For 14 gold-doped crystals that contain oxygen, the distance to the site's neighbours and gap between filled and empty levels given below were calculated with PBEsol using the unnamed code.

```
crystal    crystal structure                      defect  mean distance to neighbours (Å)  gap between filled and empty levels (eV)
ZrO2                  P2_1/c  Au-doped, cell of 24 atoms                             2.21                                     0.308
LiTaO3                   R3c  Au-doped, cell of 70 atoms                             1.99                                     1.878
Mg2Pd3O8              P6_3mc  Au-doped, cell of 26 atoms                             2.11                                     0.000
ZnAlGaO4                Imma  Au-doped, cell of 28 atoms                             2.12                                     0.000
SiO2                  rutile  Au-doped, cell of 48 atoms                             1.99                                     0.459
BaZr2SnO6               Pmm2  Au-doped, cell of 40 atoms                             2.33                                     0.183
GeO2                P4_2/mnm  Au-doped, cell of 24 atoms                             2.02                                     0.000
Si2N2O                Cmc2_1  Au-doped, cell of 40 atoms                             2.04                                     0.370
TiO2                I4_1/amd  Au-doped, cell of 30 atoms                             2.04                                     0.317
LiNbO3                   R3c  Au-doped, cell of 40 atoms                             2.52                                     2.297
ZnSiO3                   R-3  Au-doped, cell of 40 atoms                             2.14                                     0.000
Bi2SeO2               I4/mmm  Au-doped, cell of 25 atoms                             2.55                                     0.605
SrTiO3                I4/mcm  Au-doped, cell of 40 atoms                             2.04                                     0.000
Ta2O5                   C2/c  Au-doped, cell of 42 atoms                             1.99                                     1.345
```

Here distance to the site's neighbours gives no clear indication of gap between filled and empty levels.